### Computed band gap, lattice parameter a and lattice parameter b for a set of crystals of space group C222

We calculated the band gap, lattice parameter a and lattice parameter b of 7 crystals of space group C222 at the revPBE level with SIESTA. The values are listed in the table below.

| crystal | band gap (eV) | a (Å) | b (Å) |
|---|---|---|---|
| AgPdSn8 | 0.0 | 6.739 | 12.0007 |
| AuPdSn8 | 0.0 | 6.719 | 11.9354 |
| CuPdSn8 | 0.0 | 6.599 | 11.9544 |
| HfNb2O6 | 0.0 | 5.913 | 10.7129 |
| Ti2GeO6 | 3.6 | 5.720 | 9.7939 |
| Si2SnO6 | 3.1 | 5.285 | 9.5868 |
| HfSi2O6 | 5.2 | 5.242 | 9.9139 |

The values of lattice parameter a span the interval between 5.242 Å, for HfSi2O6, and 6.739 Å, for AgPdSn8. The lattice parameter a and the band gap are inversely correlated in this set: a larger lattice parameter a is mostly accompanied by a smaller band gap. The trend does not hold for Ti2GeO6 and Si2SnO6. The lattice parameter a is larger for Ti2GeO6 (5.720 Å) than for Si2SnO6 (5.285 Å), but the band gap of Ti2GeO6, 3.6 eV, is larger than the 3.1 eV of Si2SnO6. The lattice parameter a neither rises nor falls consistently on going down the group in the series CuPdSn8 6.599 Å, AgPdSn8 6.739 Å, AuPdSn8 6.719 Å. Although the lattice parameter a is nearly identical for Si2SnO6 (5.285 Å) and HfSi2O6 (5.242 Å), their band gaps differ markedly, at 3.1 eV and 5.2 eV. Averaged over the 3 crystals that contain palladium, the lattice parameter a is 6.686 Å. For the other crystals the average is 5.540 Å.